## Values of change in volume per atom and density of states near the Fermi level for a set of point defects in crystals that contain zirconium

For 11 point defects in crystals that contain zirconium, I calculated the change in volume per atom and density of states near the Fermi level with r2SCAN in VASP, and the results are in the table below.

```
crystal     crystal structure                      defect  change in volume (%)  DOS within 0.4 eV of the Fermi level (states/eV per atom)
ZrHf6N7                  C2/m                    7.14% Cl                   3.8                                                      0.280
ZrMoN2                    P-6                    16.7% Pb                   2.3                                                      0.341
ZrHfN2                   C2/m                       25% C                   2.2                                                      0.268
Zr2Al4C5                 R-3m                    8.33% Cd                   2.1                                                      0.174
ZrRuP                    Pnma                    12.5% As                   1.0                                                      0.518
ZrAg                     R-3m  Hf-doped, cell of 32 atoms                  -0.1                                                      0.915
ZrMo2             cubic Laves  Sc-doped, cell of 24 atoms                  -0.1                                                      0.619
ZrTiC2                   R-3m                     14.3% W                  -0.3                                                      0.184
Zr3Ru2WSi3               Amm2                    16.7% Hf                  -0.5                                                      0.340
Zr3HfCN3                 Pmmm  Mo-doped, cell of 32 atoms                  -0.7                                                      0.257
ZrHfTiN3                 P3m1   V-doped, cell of 24 atoms                  -1.9                                                      0.387
```

As far as this table goes, knowing the density of states near the Fermi level tells you little about the change in volume per atom. Take ZrMoN2 with 16.7% Pb and Zr3Ru2WSi3 with 16.7% Hf. Their density of states near the Fermi level is almost equal (0.341 states/eV per atom against 0.340 states/eV per atom), while their change in volume per atom differs clearly (2.3 % against -0.5 %). A mean density of states near the Fermi level of 0.205 states/eV per atom holds for the 3 crystals that contain carbon, compared with 0.459 states/eV per atom for the others.